# Summary: effective hole mass and effective electron mass of crystals that contain oxygen

For 9 crystals that contain oxygen I computed the effective hole mass and effective electron mass with LDA in GPAW 26.7.0. The table gives the results. All structures come from an earlier relaxation with rev-vdW-DF2. The mean atomic mass is taken from the formula and is not an output of the calculations.

```
crystal            mean atomic mass (u)  hole mass (mₑ)  electron mass (mₑ)
GeSnO2 (Pmc2_1)                      56           0.548                0.41
ZnGeO2 (C2/m)                        43           0.849                0.21
CdPb3O4 (P4mm)                      100           0.852                0.49
ZnGe2Sn3O6 (P4mm)                    55           0.900                0.48
CdSn3O4 (P4mm)                       67           0.943                0.94
GeSnO2 (P4mm)                        56           1.070                0.28
GeSnO2 (Aem2)                        56           1.079                0.43
GeSn3O4 (Cm)                         62           1.165                0.31
CdSn3O4 (C2/m)                       67           1.236                0.51
```

The largest effective electron mass I found is that of CdSn3O4 (P4mm) (0.94 mₑ). The smallest effective electron mass is that of ZnGeO2 (0.21 mₑ). Broadly, the effective electron mass rises with the mean atomic mass across the table, though not in every case. One exception is GeSn3O4: its mean atomic mass is higher than that of ZnGe2Sn3O6 (62 u against 55 u), yet its effective electron mass is smaller (0.31 mₑ against 0.48 mₑ). Taking the 3 crystals that contain cadmium separately, I get a mean effective electron mass of 0.65 mₑ. The other crystals average 0.35 mₑ.